This entry collects the electron affinity and band gap of 15 films that contain sulfur. All values come from PW91 calculations run in SIESTA. Atomic positions and cells were taken from a prior relaxation with PBEsol.

```
crystal	crystal structure	film	electron affinity (eV)	band gap (eV)
Cu2GeS3(010)	Cc	11.1 Å	4.56	0.6
Sn2SeS3(110)	Imm2	10.5 Å	5.08	0.6
Pb5Se4S(110)	I4/mmm	9.1 Å	3.59	0.8
AlGaS3(010)	C2/m	7.2 Å	4.12	1.1
Li2LuBiS4(010)	C2/m	9.6 Å	3.67	1.1
Pb5Te2Se2S(11-20)	R3m	4.4 Å	3.22	1.5
Pb2P2S7(001)	C2	14.6 Å	4.00	1.8
Mg3HgTe3S(11-20)	P3m1	11.1 Å	3.49	1.8
HfSO(001)	P2_13	8.5 Å	2.95	2.1
K3SbS4(001)	I-43m	11.5 Å	3.29	2.2
Cd5SeS4(11-20)	R3m	4.2 Å	3.51	2.3
Li3PS4(100)	I-42m	11.1 Å	3.15	2.3
MgZnCd2S4(11-20)	P3m1	10.0 Å	3.73	2.3
Mg4CdS5(100)	I-4m2	8.1 Å	3.19	2.9
Mg2Zn3Se2S3(11-20)	R3m	5.9 Å	2.98	3.0
```

On the whole, the electron affinity runs against the band gap. Where the band gap is larger, the electron affinity is usually smaller. Compare MgZnCd2S4(11-20) with Pb5Te2Se2S(11-20). The former has the larger band gap, 2.3 eV against 1.5 eV, but its electron affinity is larger, 3.73 eV against 3.22 eV.